The table holds calculated work function and net spin moment per atom for 11 films that contain manganese. The method was revPBE, and the program was SIESTA. The atomic positions and cells had already been relaxed with PBEsol.

```json
[
  {"crystal": "Mn6Fe9Pt5(111)", "crystal structure": "–", "film": "11 Å, Mn at the surface", "work function (eV)": 4.42, "net moment per atom (μB)": 2.425},
  {"crystal": "MnCoNiPd(110)", "crystal structure": "Pmm2", "film": "6.4 Å", "work function (eV)": 4.46, "net moment per atom (μB)": 1.651},
  {"crystal": "MnCrAs2(010)", "crystal structure": "–", "film": "12 Å, Cr at the surface", "work function (eV)": 3.28, "net moment per atom (μB)": 1.000},
  {"crystal": "MnCdTe2(11-20)", "crystal structure": "P-3m1", "film": "6.2 Å", "work function (eV)": 4.63, "net moment per atom (μB)": 1.191},
  {"crystal": "Mn2ZnAl(110)", "crystal structure": "P4/mmm", "film": "3.8 Å", "work function (eV)": 3.98, "net moment per atom (μB)": 1.710},
  {"crystal": "MnNi(110)", "crystal structure": "CsCl type", "film": "4.1 Å", "work function (eV)": 4.13, "net moment per atom (μB)": 2.240},
  {"crystal": "CsMn2P2(101)", "crystal structure": "I4/mmm", "film": "3.6 Å", "work function (eV)": 3.53, "net moment per atom (μB)": 1.310},
  {"crystal": "VMn2CrAs4(010)", "crystal structure": "–", "film": "12 Å, V at the surface", "work function (eV)": 2.98, "net moment per atom (μB)": 0.899},
  {"crystal": "Mn2CoNiP2(010)", "crystal structure": "P2_1/m", "film": "6.8 Å", "work function (eV)": 4.25, "net moment per atom (μB)": 0.996},
  {"crystal": "Mn2CrFeAs4(010)", "crystal structure": "–", "film": "12 Å, Fe at the surface", "work function (eV)": 3.40, "net moment per atom (μB)": 0.935},
  {"crystal": "Mn2CrMoAs4(010)", "crystal structure": "–", "film": "12 Å, Mo at the surface", "work function (eV)": 2.93, "net moment per atom (μB)": 0.718}
]
```

Of all the crystals, Mn6Fe9Pt5(111) has the largest net spin moment per atom. It is 2.425 μB. At the other end stands Mn2CrMoAs4(010), with 0.718 μB. Crystals with a larger work function mostly have a larger net spin moment per atom as well. The trend fails for MnCdTe2(11-20) and MnNi(110). Their work function values are 4.63 eV and 4.13 eV. Their net spin moment per atom values are 1.191 μB and 2.240 μB. The net spin moment per atom of MnCdTe2(11-20) is smaller, although its work function is larger.